**Maximum gap near the Fermi level and maximum atomic spin moment of point defects in crystals that contain oxygen**

Below are 7 point defects in crystals that contain oxygen. Their maximum gap near the Fermi level and maximum atomic spin moment were calculated using HISS as implemented in the unnamed plane-wave code. All structures were relaxed with r2SCAN before these calculations.

```
crystal    crystal structure                                     defect  max. gap near the Fermi level (eV)  max. spin moment of an atom (μB)
SrSiO3                  C2/c                 In-doped, cell of 30 atoms                                 4.9                               0.4
NiMoO4                  P2/c                 Cr-doped, cell of 24 atoms                                 2.7                               2.6
BaY2O4                spinel               Ba vacancy, cell of 27 atoms                                 3.1                               0.5
Ba2LaRuO6                P-1                 Mn-doped, cell of 40 atoms                                 0.9                               2.9
Ta2O5                   Cmmm                  C-doped, cell of 28 atoms                                 2.9                               1.1
SrO2                    Cmcm                  K-doped, cell of 36 atoms                                 4.1                               0.4
LiRuBi2O6             P2_1/c  O vacancy (4-fold site), cell of 39 atoms                                 1.4                               1.9
```

The maximum atomic spin moment generally runs against the maximum gap near the Fermi level: where one is larger, the other is usually smaller. The tendency does not hold for Cr-doped NiMoO4 against the O vacancy in LiRuBi2O6: the maximum gap near the Fermi level is larger for Cr-doped NiMoO4 (2.7 eV against 1.4 eV), whereas its maximum atomic spin moment is larger (2.6 μB against 1.9 μB).